Computed mean nearest-neighbour distance, density and band gap of selected crystals of space group R-3m that contain oxygen

We calculated the mean nearest-neighbour distance, density and band gap of 9 crystals of space group R-3m that contain oxygen with WC, using SIESTA. The results are collected in the table. Unlike the other columns, the mean atomic mass is taken from the formula, not from the calculations.

| crystal | mean nearest-neighbour distance (Å) | mean atomic mass (u) | density (g/cm³) | band gap (eV) |
|---|---|---|---|---|
| LiBiO2 | 2.37 | 61.98 | 7.617 | 1.11 |
| NaBiO2 | 2.46 | 65.99 | 7.176 | 0.94 |
| KBiO2 | 2.52 | 70.02 | 6.690 | 0.89 |
| NiO | 2.07 | 37.35 | 7.024 | 0.81 |
| RbBiO2 | 2.56 | 81.61 | 7.342 | 0.76 |
| InCuO2 | 1.92 | 52.59 | 6.325 | 0.29 |
| CuAuO2 | 1.89 | 73.13 | 8.689 | 0.00 |
| InCu3O2 | 1.94 | 56.24 | 6.051 | 0.00 |
| NiCuO2 | 1.85 | 38.56 | 6.313 | 0.00 |

As a rule, the band gap is larger where the mean nearest-neighbour distance is larger, though the rule is not strict. One exception is RbBiO2. Its mean nearest-neighbour distance is larger than that of LiBiO2 (2.56 Å against 2.37 Å), and still its band gap, at 0.76 eV, is smaller than that of LiBiO2, at 1.11 eV. The 4 crystals that contain copper have a mean band gap of 0.07 eV. For the others, the mean is 0.90 eV.